The formation energy, lattice parameter a and density of states near the Fermi level of crystals of space group R-3m that contain tellurium from calculation

The following table gives 9 crystals of space group R-3m that contain tellurium together with their formation energy, lattice parameter a and density of states near the Fermi level, as obtained from r2SCAN+D3(BJ) calculations run in VASP 6.6.1. The mean atomic mass was not obtained from the calculations but simply worked out from each formula.

\begin{tabular}{lrrrr}
\hline
crystal & mean atomic mass (u) & formation energy (eV/atom) & a (Å) & DOS within 0.2 eV of the Fermi level (states/eV per atom) \\
\hline
Al2TeSe2 & 67.90 & -0.73 & 3.7576 & 0.1 \\
Ga2TeSe2 & 85.00 & -0.41 & 3.7737 & 0.3 \\
Ga2GeTe4 & 103.21 & -0.06 & 3.9358 & 0.4 \\
Al2GeTe4 & 91.00 & -0.08 & 3.9173 & 0.4 \\
Ti2PTe2 & 76.38 & -1.05 & 3.6272 & 0.4 \\
Sc2GeTe4 & 96.13 & -0.36 & 3.9153 & 0.7 \\
PtTe & 161.34 & -0.38 & 3.9581 & 0.4 \\
In2Te3 & 122.49 & -0.37 & 4.2706 & 0.2 \\
As4Te3 & 97.50 & 0.05 & 3.9861 & 0.1 \\
\hline
\end{tabular}

At one end of the range is In2Te3, whose lattice parameter a is largest in the table at 4.2706 Å, and at the other end is Ti2PTe2, whose lattice parameter a is smallest, at 3.6272 Å. A larger lattice parameter a and a higher mean atomic mass tend to go together in these crystals, even if not every crystal fits the pattern. Not every pair follows this pattern. Compare Al2TeSe2 and Ti2PTe2: Al2TeSe2 has the larger lattice parameter a, 3.7576 Å to 3.6272 Å, and still its mean atomic mass, 67.90 u, is lower than the 76.38 u of Ti2PTe2. In lattice parameter a, Ga2GeTe4 and PtTe hardly differ (3.9358 Å and 3.9581 Å). In mean atomic mass, on the other hand, they are clearly different (103.21 u and 161.34 u).